For 17 crystals of space group Pmmm, we calculated the density, transverse speed of sound and longitudinal speed of sound with PET-OMat-S, using UPET. The results are collected in the table below. Unlike the calculated values, the mean atomic mass comes from the formula rather than from the calculations.

```json
[
  {"crystal": "TiV3O8", "density (g/cm³)": 4.38, "transverse speed of sound (km/s)": 4.90, "mean atomic mass (u)": 27, "longitudinal speed of sound (km/s)": 9.121},
  {"crystal": "Cr3NiC4", "density (g/cm³)": 6.46, "transverse speed of sound (km/s)": 4.26, "mean atomic mass (u)": 33, "longitudinal speed of sound (km/s)": 8.251},
  {"crystal": "Zr2TaMoB8", "density (g/cm³)": 7.86, "transverse speed of sound (km/s)": 5.09, "mean atomic mass (u)": 45, "longitudinal speed of sound (km/s)": 8.198},
  {"crystal": "ErScC4", "density (g/cm³)": 7.25, "transverse speed of sound (km/s)": 3.56, "mean atomic mass (u)": 43, "longitudinal speed of sound (km/s)": 6.365},
  {"crystal": "NbCoRuMo", "density (g/cm³)": 9.97, "transverse speed of sound (km/s)": 2.65, "mean atomic mass (u)": 87, "longitudinal speed of sound (km/s)": 5.693},
  {"crystal": "NbCoNiIr", "density (g/cm³)": 12.53, "transverse speed of sound (km/s)": 3.17, "mean atomic mass (u)": 101, "longitudinal speed of sound (km/s)": 5.662},
  {"crystal": "NiCuRu2", "density (g/cm³)": 10.64, "transverse speed of sound (km/s)": 2.74, "mean atomic mass (u)": 81, "longitudinal speed of sound (km/s)": 5.593},
  {"crystal": "Fe2CoNi4Pt", "density (g/cm³)": 10.64, "transverse speed of sound (km/s)": 2.99, "mean atomic mass (u)": 75, "longitudinal speed of sound (km/s)": 5.378},
  {"crystal": "AlCuRh", "density (g/cm³)": 6.60, "transverse speed of sound (km/s)": 2.73, "mean atomic mass (u)": 64, "longitudinal speed of sound (km/s)": 5.356},
  {"crystal": "AlCoNiIr", "density (g/cm³)": 11.29, "transverse speed of sound (km/s)": 2.57, "mean atomic mass (u)": 84, "longitudinal speed of sound (km/s)": 5.170},
  {"crystal": "Al4NiPt2Ru", "density (g/cm³)": 9.97, "transverse speed of sound (km/s)": 2.51, "mean atomic mass (u)": 82, "longitudinal speed of sound (km/s)": 5.160},
  {"crystal": "CoNiW2", "density (g/cm³)": 15.18, "transverse speed of sound (km/s)": 2.53, "mean atomic mass (u)": 121, "longitudinal speed of sound (km/s)": 5.019},
  {"crystal": "TiIrSi2", "density (g/cm³)": 8.86, "transverse speed of sound (km/s)": 1.95, "mean atomic mass (u)": 74, "longitudinal speed of sound (km/s)": 4.989},
  {"crystal": "Co3Ag", "density (g/cm³)": 9.28, "transverse speed of sound (km/s)": 2.54, "mean atomic mass (u)": 71, "longitudinal speed of sound (km/s)": 4.902},
  {"crystal": "Ta2SiGe", "density (g/cm³)": 11.66, "transverse speed of sound (km/s)": 2.50, "mean atomic mass (u)": 116, "longitudinal speed of sound (km/s)": 4.733},
  {"crystal": "MnNi2Pt", "density (g/cm³)": 12.01, "transverse speed of sound (km/s)": 2.51, "mean atomic mass (u)": 92, "longitudinal speed of sound (km/s)": 4.688},
  {"crystal": "LiLaCdSb2", "density (g/cm³)": 6.27, "transverse speed of sound (km/s)": 1.92, "mean atomic mass (u)": 100, "longitudinal speed of sound (km/s)": 3.357}
]
```

The longitudinal speed of sound ranges from 3.357 km/s for LiLaCdSb2 to 9.121 km/s for TiV3O8. Crystals with a higher longitudinal speed of sound mostly show a higher transverse speed of sound too, although not every pair need follow this. One exception is given by NbCoRuMo and Fe2CoNi4Pt: the longitudinal speed of sound is higher for NbCoRuMo (5.693 km/s) than for Fe2CoNi4Pt (5.378 km/s), while the transverse speed of sound is lower for NbCoRuMo (2.65 km/s) than for Fe2CoNi4Pt (2.99 km/s).